## Calculated maximum shift of a host atom and defect formation energy of point defects in crystals that contain carbon

Given below: maximum shift of a host atom and defect formation energy of 7 point defects in crystals that contain carbon. All values were calculated with PBEsol, using VASP.

```
crystal     crystal structure                                                                      defect  max. shift of a host atom (Å)  defect formation energy (eV)
Sc3C2F                  P-3m1                                                 F vacancy, cell of 23 atoms                          0.015                         5.761
MoSiC2                    R3m                                          C-on-Mo antisite, cell of 28 atoms                          0.337                         2.025
Zr2Hf2CN3               P-3m1                                           N-on-C antisite, cell of 32 atoms                          0.025                        −2.339
WC                    WC type  N interstitial, −1.5% biaxial strain in the (0001) plane, cell of 37 atoms                          0.603                         4.294
Si5Ge2SnC4                 Cm                           Sn-on-Si antisite (site 1 of 5), cell of 24 atoms                          0.287                         0.588
Hf2CO                    R-3m                                                 O vacancy, cell of 27 atoms                          0.055                         4.699
Si4GeC3                 P-43m                                                Ge vacancy, cell of 31 atoms                          0.124                         0.928
```

Sorting by maximum shift of a host atom gives no clear order in the defect formation energy. The highest defect formation energy belongs to the F vacancy in Sc3C2F, at 5.761 eV. The lowest belongs to the N-on-C antisite in Zr2Hf2CN3, at −2.339 eV.